Calculated formation energy, shear modulus and mean nearest-neighbour distance of crystals that contain niobium

For 13 crystals that contain niobium, the formation energy, shear modulus and mean nearest-neighbour distance were determined by calculation. The method was PET-MAD-S 1.6 and the code was UPET 0.3.1.

```
crystal     structure  formation energy (eV/atom)  shear modulus (GPa)  mean nearest-neighbour distance (Å)
NbPd           P4/nmm                      -0.335                   33                                 2.71
NbCuPtRu         P4mm                      -0.353                   46                                 2.64
Nb6SnPb          Pm-3                      -0.101                   58                                 2.72
NbVGa6           C2/m                      -0.276                   76                                 2.64
Nb12BiSb3        Fm-3                      -0.282                   82                                 2.72
TaNb3P4            C2                      -1.084                   98                                 2.54
Ta2NbAl12W       Pmmm                      -0.364                  100                                 2.70
Ta5NbC6          Pmmm                      -0.729                  137                                 2.23
NbPtRu2        P4/mmm                      -0.446                  147                                 2.75
Ti3Ta2NbC6       P3m1                      -0.914                  169                                 2.19
Zr3NbB8        P6/mmm                      -1.008                  190                                 2.05
TaNb2CN2        P-6m2                      -1.085                  197                                 2.23
Ta2Nb3VN6        P3m1                      -1.345                  218                                 2.19
```

Across the table, the shear modulus spans from 33 GPa in NbPd up to 218 GPa in Ta2Nb3VN6. A higher formation energy is, for the most part, accompanied by a lower shear modulus. One exception is NbPtRu2 relative to TaNb3P4. The formation energy is -0.446 eV/atom for NbPtRu2 and -1.084 eV/atom for TaNb3P4, but the shear modulus of NbPtRu2, 147 GPa, is higher than the 98 GPa of TaNb3P4. Among the 6 crystals that contain tantalum, the mean shear modulus is 153 GPa. The remaining crystals have a mean of 90 GPa. Despite an almost identical formation energy, at -1.084 eV/atom for TaNb3P4 and -1.085 eV/atom for TaNb2CN2, the two crystals differ markedly in shear modulus: 98 GPa against 197 GPa.